**Films that contain sulfur compared by electron affinity, ionisation energy and band gap**

This entry collects the electron affinity, ionisation energy and band gap of 12 films that contain sulfur. All values come from PBE0@PBE calculations run in GPAW 26.7.0. The geometries are taken from an earlier relaxation carried out with PBEsol.

```
crystal         crystal structure                    film  electron affinity (eV)  ionisation energy (eV)  band gap (eV)
Sr2SO(11-20)                 R-3m                   5.9 Å                    1.71                    5.06            3.3
Pb2SeS(110)                  P2/m                  11.0 Å                    3.64                    5.51            1.9
CdPbS2(10-10)                R-3m                   5.8 Å                    3.32                    5.85            2.5
K2S3(100)                  Cmc2_1                   3.6 Å                    2.27                    5.87            3.6
Cd4Se3S(10-10)                  –  15 Å, S at the surface                    4.17                    6.74            2.6
PtSnS4(110)                  Imma                  10.2 Å                    4.80                    6.84            2.0
CdS(10-10)               wurtzite                  10.7 Å                    3.85                    6.94            3.1
ZnS(10-10)               wurtzite                   9.8 Å                    2.91                    7.17            4.3
GaInS3(11-20)                 R3c                   6.4 Å                    4.45                    7.24            2.8
MgCdS2(11-20)                P3m1                   6.1 Å                    2.98                    7.27            4.3
SrSnS3(010)                  Pnma                   3.9 Å                    3.16                    7.65            4.5
RbSO2F(001)                P2_1/m                   6.8 Å                    0.91                    7.77            6.9
```

As a rule, though with exceptions, a crystal whose electron affinity is larger has a smaller band gap. Among the crystals that break the pattern are SrSnS3(010) and Sr2SO(11-20), where a larger electron affinity for SrSnS3(010) (3.16 eV against 1.71 eV) goes with a larger band gap (4.5 eV against 3.3 eV). No crystal here exceeds PtSnS4(110) in electron affinity, and none falls below RbSO2F(001), whose value of 0.91 eV compares with 4.80 eV for PtSnS4(110).